Mean nearest-neighbour distance and ionisation energy of films that contain hafnium

The mean nearest-neighbour distance and ionisation energy of 7 films that contain hafnium were calculated with PBE, using CP2K 2026.2, and are given in the table.

```
crystal        crystal structure                    film  mean nearest-neighbour distance (Å)  ionisation energy (eV)
HfTiO4(010)               P2_1/m                   7.3 Å                               1.8775                     7.5
ZrHfO4(100)                 Cmmm                  13.7 Å                               2.0149                     7.4
HfO2(100)                 Pca2_1                   5.3 Å                               1.9841                     7.3
HfSnO4(010)                    –  10 Å, O at the surface                               2.0242                     7.1
HfSnS4(110)                 Imma                  10.4 Å                               2.4781                     6.3
CaHfTeO2(100)               I4mm                   3.8 Å                               2.2097                     4.4
HfC(110)             zinc blende                   3.6 Å                               2.0562                     3.7
```

The highest ionisation energy belongs to HfTiO4(010) (7.5 eV), the lowest ionisation energy to HfC(110) (3.7 eV). Ionisation energy tends to be lower where mean nearest-neighbour distance is larger. HfSnS4(110) and HfC(110) go against this: HfSnS4(110) has the larger mean nearest-neighbour distance (2.4781 Å against 2.0562 Å) but the higher ionisation energy (6.3 eV against 3.7 eV).